We now look at 11 point defects in crystals that contain silicon. Their defect formation energy and density of states near the Fermi level, as given below, come from PBE calculations carried out in CP2K.

```
crystal	crystal structure	defect	defect formation energy (eV)	DOS within 0.4 eV of the Fermi level (states/eV per atom)
TaSi3C4	P3m1	Ta-on-Si antisite (site 1 of 3), cell of 32 atoms	1.91	0.23
Si2Ge3Sn	P3m1	Sn interstitial, cell of 25 atoms	3.29	0.28
W2MoSi4Ge2	Cm	W vacancy (next to 5 Ge and 5 Si), cell of 26 atoms	2.11	0.19
NiSi	P2_13	Si-on-Ni antisite, cell of 32 atoms	2.63	0.40
Al2Si	CdI2 type	Si vacancy, cell of 26 atoms	0.06	0.41
TiTa2Si4Ge2	C2	Si vacancy (next to 2 Ge, 7 Si, 2 Ta and 3 Ti), cell of 26 atoms	2.31	0.38
Si2GeC	R3m	C-on-Ge antisite (site 1 of 2), cell of 32 atoms	-1.29	0.19
Ti2TaNbSi4	Pmmm	Ta vacancy, cell of 31 atoms	1.54	0.59
Si3C	P3m1	Si-on-C antisite (site 1 of 3), cell of 36 atoms	-0.82	0.16
Ca2Si3C	R32	Ca vacancy (next to 2 C, 6 Ca and 12 Si), cell of 23 atoms	2.20	0.28
MoSiGe	I4mm	Mo vacancy, cell of 26 atoms	2.79	0.19
```

For this set of crystals, the density of states near the Fermi level and the defect formation energy vary without any clear link between them. The highest density of states near the Fermi level in the table belongs to the Ta vacancy in Ti2TaNbSi4 (0.59 states/eV per atom). The lowest density of states near the Fermi level belongs to the Si-on-C antisite in Si3C (0.16 states/eV per atom).

We treat the defects as neutral, and we take the pure elements as the reservoir for atoms that are added or removed.